Results for crystals of two elements: shear modulus, bulk modulus and Poisson's ratio

Using VASP 6.6.1 with PBEsol, we calculated the shear modulus, bulk modulus and Poisson's ratio of 13 crystals of two elements. The table summarizes the values.

| crystal | structure | shear modulus (GPa) | bulk modulus (GPa) | Poisson's ratio |
|---|---|---|---|---|
| HfS2 | Pca2_1 | 47.4 | 101 | 0.30 |
| BiO2 | I4_1/amd | 19.7 | 113 | 0.42 |
| PbO2 | Pbcn | 41.3 | 110 | 0.33 |
| Ni4Mo | I4/m | 100.9 | 252 | 0.32 |
| CaCl2 | Pbcn | 10.4 | 30 | 0.35 |
| MgPd3 | Cu3Au type | 48.2 | 152 | 0.36 |
| AlCu | NiAs type | 53.8 | 122 | 0.31 |
| HfSi | Cmcm | 98.7 | 163 | 0.25 |
| AlPt3 | I4/mcm | 88.3 | 250 | 0.34 |
| VAu2 | Immm | 49.0 | 172 | 0.37 |
| NbFe3 | Cu3Au type | 88.6 | 234 | 0.33 |
| Na3Li | Fm-3m | 3.0 | 9 | 0.35 |
| LuGa3 | Cu3Au type | 44.9 | 78 | 0.26 |

The bulk modulus ranges from 9 GPa for Na3Li to 252 GPa for Ni4Mo. In most cases, a higher bulk modulus goes together with a higher shear modulus. Compare BiO2 and HfS2: the bulk modulus is higher for BiO2 (113 GPa as opposed to 101 GPa), yet the shear modulus of BiO2 is lower, at 19.7 GPa against 47.4 GPa.